The following table summarizes the minimum optical phonon frequency, bulk modulus, Young's modulus and mean nearest-neighbour distance calculated for 7 crystals of space group Amm2, where every calculation used MACE-MPA-0 in MACE.

\begin{tabular}{lrrrr}
\hline
crystal & min. optical phonon at Γ (cm⁻¹) & bulk modulus (GPa) & Young's modulus (GPa) & mean nearest-neighbour distance (Å) \\
\hline
HfRh3Ir3As4 & 26 & 211 & 85.7 & 2.471 \\
PdPt5Ge3 & 42 & 186 & 91.5 & 2.515 \\
MgMn5Ir2 & 67 & 90 & 132.0 & 2.625 \\
TaMoSi2Ge2 & 121 & 182 & 315.3 & 2.665 \\
TiAl4Mo & 149 & 141 & 157.0 & 2.669 \\
Ca8Bi3SbO2 & 59 & 44 & 76.6 & 2.736 \\
TaNbW & 108 & 239 & 171.3 & 2.801 \\
\hline
\end{tabular}

The minimum optical phonon frequency ranges from 26 cm⁻¹ for HfRh3Ir3As4 to 149 cm⁻¹ for TiAl4Mo. Across the table, the Young's modulus generally follows the minimum optical phonon frequency: where the minimum optical phonon frequency is higher, the Young's modulus is usually higher too. Not all pairs follow the trend. For TiAl4Mo, the minimum optical phonon frequency is higher than for TaMoSi2Ge2 (149 cm⁻¹ against 121 cm⁻¹), while the Young's modulus of TiAl4Mo (157.0 GPa) is lower than that of TaMoSi2Ge2 (315.3 GPa).

The present calculations say nothing about whether all of these crystals can be made, and some have so far been described only on paper.